## Crystals of space group P2/m: formation energy and maximum atomic spin moment

Here are 6 crystals of space group P2/m, each with its formation energy and maximum atomic spin moment as calculated with LDA in Quantum ESPRESSO.

```
crystal    formation energy (eV/atom)  max. spin moment of an atom (μB)
V3IrO8                        −2.3230                             0.598
Mg4CdNiO6                     −2.3148                             1.510
Mg4CdCuO6                     −2.2991                             0.579
Fe3Ni5                        −0.0065                             2.427
Fe3Ni2Au3                      0.1511                             2.671
Fe3Au5                         0.2292                             2.822
```

By formation energy, Fe3Au5 comes out on top with 0.2292 eV/atom and V3IrO8 at the bottom with −2.3230 eV/atom. On the whole, the maximum atomic spin moment and the formation energy rise together, though not in every case. The tendency does not hold for V3IrO8 and Mg4CdCuO6. With 0.598 μB, V3IrO8 has a larger maximum atomic spin moment than Mg4CdCuO6 (0.579 μB), while its formation energy, −2.3230 eV/atom, is lower than that of Mg4CdCuO6 (−2.2991 eV/atom). The mean formation energy is 0.1246 eV/atom among the 3 crystals that contain iron and −2.3123 eV/atom among the others.